# Work function and density of states near the Fermi level calculated for films that contain phosphorus

Calculations with RPBE in SIESTA 5.4.2 give the work function and density of states near the Fermi level of the 6 films that contain phosphorus listed in the table below. The geometry of each crystal comes from an earlier relaxation with PBE, which is a different method from the one used here.

```
crystal        crystal structure                   film  work function (eV)  DOS within 0.2 eV of the Fermi level (states/eV per atom)
Cs2ZrAsP(010)               Immm                  5.3 Å               2.383                                                        1.0
Zr2CoP(010)               P2_1/m                  7.3 Å               3.034                                                        0.9
TaNbAsP(100)                Imm2                  5.1 Å               4.202                                                        0.8
Ir2P(111)           antifluorite                  6.5 Å               4.224                                                        0.5
MoP(11-20)               WC type                 14.6 Å               4.248                                                        0.7
Ta5As3P2(100)                  –  9 Å, P at the surface               4.304                                                        0.6
```

Of all the crystals in the table, Ta5As3P2(100) has the largest work function, 4.304 eV, and Cs2ZrAsP(010) the smallest, 2.383 eV. A larger work function mostly goes together with a lower density of states near the Fermi level in this table, although some crystals depart from this. MoP(11-20) is an exception: its work function is larger than that of Ir2P(111) (4.248 eV against 4.224 eV), yet its density of states near the Fermi level is higher, 0.7 states/eV per atom against 0.5 states/eV per atom. In work function, TaNbAsP(100) and Ir2P(111) are almost alike, at 4.202 eV and 4.224 eV. In density of states near the Fermi level they are not: TaNbAsP(100) has 0.8 states/eV per atom, Ir2P(111) has 0.5 states/eV per atom.